Calculated formation energy and density of states near the Fermi level of crystals that contain gallium

The table lists the formation energy and density of states near the Fermi level of 14 crystals that contain gallium, as calculated with r2SCAN+rVV10 in VASP.

| crystal | structure | formation energy (eV/atom) | DOS within 0.2 eV of the Fermi level (states/eV per atom) |
|---|---|---|---|
| Ga2Ge2Te5 | P-3m1 | -0.132 | 0.320 |
| GaBAsN | P3m1 | -0.333 | 0.206 |
| GaInO2 | P4mm | -1.224 | 0.251 |
| GaAgO2 | P4/mmm | -0.905 | 0.404 |
| GaBP2 | P-3m1 | 0.250 | 0.281 |
| GaB3As2N2 | P3m1 | 0.398 | 0.129 |
| AlGaSbN | R3m | -0.172 | 0.233 |
| MnGa | P4/mmm | -0.243 | 0.460 |
| GaBSbAs | R3m | 0.235 | 0.333 |
| BaMgGa3 | I-4m2 | -0.463 | 0.339 |
| GaCuO2 | P4mm | -0.915 | 0.318 |
| GaGe2BiTe5 | P3m1 | -0.130 | 0.356 |
| GaAuTe2 | P-3m1 | -0.053 | 0.419 |
| AlGaAsN | R3m | -0.159 | 0.209 |

Values of density of states near the Fermi level extend from 0.129 states/eV per atom, calculated for GaB3As2N2, up to 0.460 states/eV per atom, calculated for MnGa. Within this set, the density of states near the Fermi level gives no clear indication of the formation energy. The 4 crystals that contain nitrogen have a mean density of states near the Fermi level of 0.194 states/eV per atom, against 0.348 states/eV per atom for the remaining ones.